# Ionisation energy and surface energy computed for films with (11-20) faces that contain sulfur

Here are 15 films with (11-20) faces that contain sulfur. For each I give the ionisation energy and surface energy as I calculated them at the PBE level with GPAW 26.7.0.

```
crystal           crystal structure   film  ionisation energy (eV)  surface energy (J/m²)
InAgS2(11-20)                  R-3m  3.8 Å                     6.4                   0.05
Hg3TeSeS(11-20)                P3m1  8.9 Å                     5.3                   0.08
GaAuTeS(11-20)                  R3m  6.4 Å                     5.0                   0.17
GaCuSeS(11-20)                 P3m1  5.9 Å                     5.2                   0.19
Zn2TeS(11-20)                   R3m  6.2 Å                     5.6                   0.24
MgHg2SeS2(11-20)               P3m1  6.4 Å                     5.8                   0.29
Mg3TeSeS(11-20)                P3m1  4.3 Å                     6.1                   0.31
BaAg2S2(11-20)                P-3m1  4.4 Å                     3.9                   0.34
CdS(11-20)                 wurtzite  6.3 Å                     6.1                   0.35
MgZn2SeS2(11-20)               P3m1  7.9 Å                     6.1                   0.35
ZnS(11-20)                   P6_3mc  7.7 Å                     6.2                   0.39
Mg2ZnCdS4(11-20)               P3m1  6.0 Å                     6.2                   0.46
KYS2(11-20)                    R-3m  4.1 Å                     5.3                   0.49
In2CS(11-20)                    R3m  5.8 Å                     4.8                   0.81
Sc2CS(11-20)                   P3m1  5.7 Å                     3.5                   0.86
```

Of all the crystals here, Sc2CS(11-20) has the highest surface energy, 0.86 J/m², and InAgS2(11-20) the lowest surface energy, 0.05 J/m². Surface energy and ionisation energy don't seem to be connected here in any obvious way.